The table lists bulk modulus, longitudinal speed of sound and transverse speed of sound for 9 crystals of three elements. All values were obtained from PBEsol calculations in VASP 6.6.1.

| crystal | structure | bulk modulus (GPa) | longitudinal speed of sound (km/s) | transverse speed of sound (km/s) |
|---|---|---|---|---|
| AlCuAg2 | P3m1 | 121.57 | 4.490 | 2.12 |
| LiTlC | half-Heusler | 82.29 | 4.230 | 2.54 |
| Sr2WO4 | I4/mmm | 157.14 | 5.925 | 3.15 |
| Sc2AlCo | P4/mmm | 95.11 | 6.079 | 3.35 |
| Ga2InN3 | Immm | 206.01 | 6.860 | 3.93 |
| TiGa3N4 | Pm-3m | 225.58 | 7.476 | 4.11 |
| B2SbAs | R3m | 119.17 | 6.635 | 4.18 |
| Al3PN2 | Imm2 | 145.64 | 9.207 | 5.17 |
| TiSi5N8 | F-43m | 286.14 | 11.351 | 6.63 |

Across the set, bulk modulus spans 82.29 GPa (LiTlC) to 286.14 GPa (TiSi5N8). Crystals with a higher bulk modulus tend to have a higher longitudinal speed of sound as well. This does not hold for AlCuAg2 and Sc2AlCo: AlCuAg2 has the higher bulk modulus (121.57 GPa against 95.11 GPa), but its longitudinal speed of sound is lower (4.490 km/s against 6.079 km/s). Crystals that contain nitrogen (4 in total) have a mean bulk modulus of 215.84 GPa, against 115.06 GPa for the others.